# A table of defect formation energy and density of states near the Fermi level for point defects in crystals that contain titanium

The table below lists the defect formation energy and density of states near the Fermi level of 17 point defects in crystals that contain titanium, and every value in it was calculated with PBE in GPAW.

```
crystal      crystal structure                                                defect  defect formation energy (eV)  DOS within 0.4 eV of the Fermi level (states/eV per atom)
HfTi4C2N3                   Cm            Ti vacancy (site 1 of 4), cell of 29 atoms                          4.73                                                      0.256
TiTaNbC3                  P3m1                   Ti-on-Nb antisite, cell of 24 atoms                         -0.66                                                      0.320
TiNbC2                    R-3m                   Nb-on-Ti antisite, cell of 28 atoms                          0.55                                                      0.327
TiMoC2                    R-3m                          Ti vacancy, cell of 27 atoms                          5.24                                                      0.332
TiAl6W                  P4/mmm                      C interstitial, cell of 33 atoms                          1.24                                                      0.335
TiTa2Si4Ge2                 C2                          Ta vacancy, cell of 26 atoms                          3.30                                                      0.345
Ti3CN2                   P-3m1                           N vacancy, cell of 23 atoms                          2.47                                                      0.377
ZrTiNbN3                  Imm2                          Zr vacancy, cell of 29 atoms                          2.46                                                      0.377
TiWC                      P3m1                      W interstitial, cell of 28 atoms                          7.51                                                      0.387
TiNiSi4                   R-3m    Ti-on-Si antisite (10-fold site), cell of 24 atoms                         -0.19                                                      0.392
TiNb2CN2                  I4mm   N vacancy (next to 2 Nb and 4 Ti), cell of 29 atoms                          1.94                                                      0.407
BaTi2As2O               P4/mmm                     As interstitial, cell of 25 atoms                          1.59                                                      0.482
Ti4AlCdC2                P-6m2                          Al vacancy, cell of 31 atoms                          2.82                                                      0.652
Ti3WSi4                   Pmm2                           W vacancy, cell of 31 atoms                          1.68                                                      0.657
Ti4Si3Ge                  Fmmm  Si vacancy (next to 4 Si and 8 Ti), cell of 31 atoms                          2.09                                                      0.722
Ti2SiGe                   Pmmm                   Ti-on-Si antisite, cell of 32 atoms                          0.73                                                      0.767
TiAl                    P4/mmm                   Ti-on-Al antisite, cell of 32 atoms                          0.17                                                      0.946
```

Knowing the defect formation energy of a crystal in this table does not tell us much about its density of states near the Fermi level, since the two show no clear relation here. Reading down the column, we find that the density of states near the Fermi level is highest for the Ti-on-Al antisite in TiAl, at 0.946 states/eV per atom, and lowest for the Ti vacancy in HfTi4C2N3, at 0.256 states/eV per atom.